Change in volume per atom and distance to the site's neighbours of point defects in crystals that contain rhodium

We report the change in volume per atom and distance to the site's neighbours of 16 point defects in crystals that contain rhodium. The values were obtained from r2SCAN calculations in VASP.

| crystal | crystal structure | defect | change in volume (%) | mean distance to neighbours (Å) |
|---|---|---|---|---|
| CaRhO3 | Cmcm | 5.56% N | 0.0 | 1.803 |
| Rh2O3 | R-3c | 16.7% N | −0.7 | 1.994 |
| ScRh3B | Pm-3m | 25% C | −0.4 | 2.021 |
| RhO2 | rutile | 25% F | 4.8 | 2.100 |
| MnRh2O4 | spinel | Bi-doped, cell of 28 atoms | 4.1 | 2.216 |
| LaRh3B | Pm-3m | 12.5% Al | 2.7 | 2.316 |
| LaRhAs | I4_1md | 10% Si | −0.1 | 2.317 |
| RhTe2 | Pa-3 | P-doped, cell of 24 atoms | −2.2 | 2.513 |
| RhSi | P2_13 | Sb-doped, cell of 32 atoms | 2.3 | 2.612 |
| Rh3Pb2Se2 | R-3m | As-doped, cell of 28 atoms | −1.2 | 2.647 |
| Al5Rh4Ir | P4/m | Hg-doped, cell of 30 atoms | 2.1 | 2.690 |
| NbRh3 | Cu3Au type | 8.33% Pd | 0.5 | 2.754 |
| RhSb3 | Im-3 | 8.33% Pb | 1.1 | 2.853 |
| NbRh | P4/mmm | Zr-doped, cell of 32 atoms | 0.8 | 2.862 |
| Al3NiPtRh | P4mm | Cd-doped, cell of 24 atoms | 2.1 | 2.864 |
| Ca3Rh4Sn13 | Pm-3n | Pb-doped, cell of 40 atoms | 0.1 | 3.396 |

Of all crystals listed, RhO2 with 25% F has the largest change in volume per atom (4.8 %), while P-doped RhTe2 has the smallest change in volume per atom (−2.2 %). For these crystals, knowing the change in volume per atom says little about the distance to the site's neighbours.